The surface energy, work function and density of states near the Fermi level were calculated for 10 films with (0001) faces. The method is r2SCAN. The program is VASP 6.6.1.

```
crystal	crystal structure	film	surface energy (J/m²)	work function (eV)	DOS within 0.2 eV of the Fermi level (states/eV per atom)
Ag(0001)	R-3m	14.2 Å	0.913	4.4	0.280
Zr3N2(0001)	R-3c	7.8 Å	2.567	4.4	0.460
V3S4(0001)	P6_3/m	4.8 Å	0.947	4.7	0.623
Pt4B(0001)	R-3m	15.8 Å	1.332	5.5	0.674
NbSi2(0001)	P6_422	8.8 Å	2.380	4.0	0.722
Ti4Al3(0001)	P6_3/m	9.0 Å	1.881	4.4	0.989
Zr(0001)	P6/mmm	11.4 Å	2.174	3.2	1.003
Hf(0001)	hcp	15.0 Å	1.954	4.5	1.009
ScCd3(0001)	P6_3/mmc	4.8 Å	0.865	4.1	1.107
Pd2Pt7(0001)	P-31m	6.8 Å	1.625	5.8	2.299
```

The largest value of the density of states near the Fermi level is 2.299 states/eV per atom, for Pd2Pt7(0001). The smallest is 0.280 states/eV per atom, for Ag(0001). In this table, the density of states near the Fermi level does not follow the surface energy in any clear way.